# Formation energy and maximum atomic spin moment in crystals that contain germanium from calculations

The table below gives the formation energy and maximum atomic spin moment for 8 crystals that contain germanium. All numbers come from PBE+U calculations run in VASP 6.6.1.

| crystal | formation energy (eV/atom) | max. spin moment of an atom (μB) |
|---|---|---|
| Gd3Fe4Ge4 (Immm) | -0.44 | 7.0 |
| Ca3EuNi4Ge3 (Cmcm) | -0.50 | 6.7 |
| Sr2CrGe2O8 (P4bm) | -2.47 | 2.3 |
| ZnCoGeO4 (Pnma) | -1.77 | 2.7 |
| Rb6CoGe2O8 (P-1) | -1.91 | 2.7 |
| CrCo3Ge2O8 (Imma) | -1.72 | 3.3 |
| FeAgGe2O6 (C222) | -1.65 | 4.2 |
| MnFeGeO4 (Imma) | -1.95 | 4.6 |

Of all crystals in the table, Gd3Fe4Ge4 has the largest maximum atomic spin moment, at 7.0 μB. Sr2CrGe2O8 has the smallest maximum atomic spin moment, at 2.3 μB. When the formation energy is higher, the maximum atomic spin moment is usually larger too. The trend does not hold for ZnCoGeO4 and MnFeGeO4. ZnCoGeO4 has a formation energy of -1.77 eV/atom, while MnFeGeO4 has -1.95 eV/atom. However, ZnCoGeO4 has a maximum atomic spin moment of 2.7 μB, which is smaller than the 4.6 μB of MnFeGeO4. Of the crystals in the table, 3 contain cobalt. Their mean maximum atomic spin moment is 2.9 μB. The mean maximum atomic spin moment of all others is 5.0 μB.